Unnamed-code calculations with PBEsol give the maximum atomic spin moment, distance to the site's neighbours and gap between filled and empty levels of the 10 point defects in crystals that contain oxygen listed here.

```
crystal  crystal structure                      defect  max. spin moment of an atom (μB)  mean distance to neighbours (Å)  gap between filled and empty levels (eV)
MgZn4O5             I4/mmm  Cu-doped, cell of 50 atoms                               0.6                            2.134                                      0.06
MgWO4                 P2/c                    12.5% Cu                               0.6                            2.075                                      0.19
LuVO4               I4_1/a  Sn-doped, cell of 24 atoms                               0.1                            1.958                                      0.00
SiO2                 I-42d                    6.25% Fe                               2.9                            1.766                                      0.82
ZnO               wurtzite  Pt-doped, cell of 36 atoms                               1.0                            2.155                                      0.23
ZnWO4                 P2/c                     12.5% N                               0.5                            2.029                                      0.22
GeO2              P4_12_12   N-doped, cell of 24 atoms                               0.6                            1.841                                      1.01
LuYO2F2                R3m   S-doped, cell of 24 atoms                               0.4                            2.867                                      0.00
Mg2SiO4              P-3m1                    12.5% Na                               0.1                            2.235                                      0.00
LiO               P6_3/mmc  Be-doped, cell of 32 atoms                               0.4                            1.898                                      0.23
```

Crystals with a larger gap between filled and empty levels mostly have a larger maximum atomic spin moment as well. Counter to this, the maximum atomic spin moment of Be-doped LiO (0.4 μB) is smaller than that of Cu-doped MgZn4O5 (0.6 μB), although Be-doped LiO has the larger gap between filled and empty levels (0.23 eV against 0.06 eV).